**Elastic constant C44, Debye temperature, elastic constant C33 and lattice parameter a in crystals of space group P-4m2 that contain phosphorus**

Calculations with PBE in the unnamed plane-wave code gave the elastic constant C44, Debye temperature, elastic constant C33 and lattice parameter a of 9 crystals of space group P-4m2 that contain phosphorus. The table shows the results.

| crystal | C44 (GPa) | elastic Debye temperature (K) | C33 (GPa) | a (Å) |
|---|---|---|---|---|
| Al2PN | 86.47 | 643.74 | 157.2 | 3.502 |
| InBAsP | 44.27 | 351.82 | 156.9 | 3.698 |
| GaAlP2 | 61.98 | 472.36 | 125.0 | 3.897 |
| AlGa3P4 | 63.16 | 448.45 | 124.9 | 3.897 |
| Li2MnCoP2 | 34.21 | 493.17 | 114.4 | 3.704 |
| Al2AsP | 55.42 | 447.77 | 113.5 | 3.974 |
| Ga2AsP | 57.11 | 370.71 | 111.8 | 3.979 |
| In2AsP | 36.22 | 257.17 | 77.8 | 4.296 |
| In2SbP | 29.81 | 227.03 | 68.0 | 4.445 |

In most cases, a higher Debye temperature comes with a smaller lattice parameter a. An exception is GaAlP2. Its Debye temperature of 472.36 K is higher than the 351.82 K of InBAsP. Its lattice parameter a of 3.897 Å is larger than the 3.698 Å of InBAsP. A mean Debye temperature of 278.67 K holds for the 3 crystals that contain indium. The other crystals have a mean Debye temperature of 479.37 K. The series Al2AsP 447.77 K, Ga2AsP 370.71 K, In2AsP 257.17 K changes one element down a group. Its Debye temperature goes down at each step.